Mean nearest-neighbour distance and surface energy for films with (100) faces: calculated values

Here we have 9 films with (100) faces. Their mean nearest-neighbour distance and surface energy were computed with PET-OMat-S, using UPET.

| crystal | crystal structure | film | mean nearest-neighbour distance (Å) | surface energy (J/m²) |
|---|---|---|---|---|
| SiO2(100) | Pna2_1 | 10.3 Å | 1.5835 | 1.93 |
| AlGaO3(100) | C2/m | 5.9 Å | 1.8542 | 0.59 |
| Ti3Cr2N5(100) | C2/m | 4.3 Å | 1.8981 | 2.32 |
| TaNbN2(100) | Imm2 | 4.4 Å | 2.1080 | 2.66 |
| LiZnPS4(100) | I-4 | 11.4 Å | 2.1385 | 0.23 |
| FeNiSi2(100) | P2_1 | 13.4 Å | 2.3079 | 1.56 |
| AlCo2Ni(100) | I4/mmm | 3.6 Å | 2.3988 | 2.16 |
| Al4CuPt(100) | I422 | 9.2 Å | 2.5236 | 1.23 |
| ZrGe(100) | NiAs type | 5.6 Å | 2.6944 | 1.42 |

The surface energy and the mean nearest-neighbour distance appear to vary independently across this table. Of all entries, TaNbN2(100) has the highest surface energy, at 2.66 J/m², and LiZnPS4(100) the lowest, at 0.23 J/m².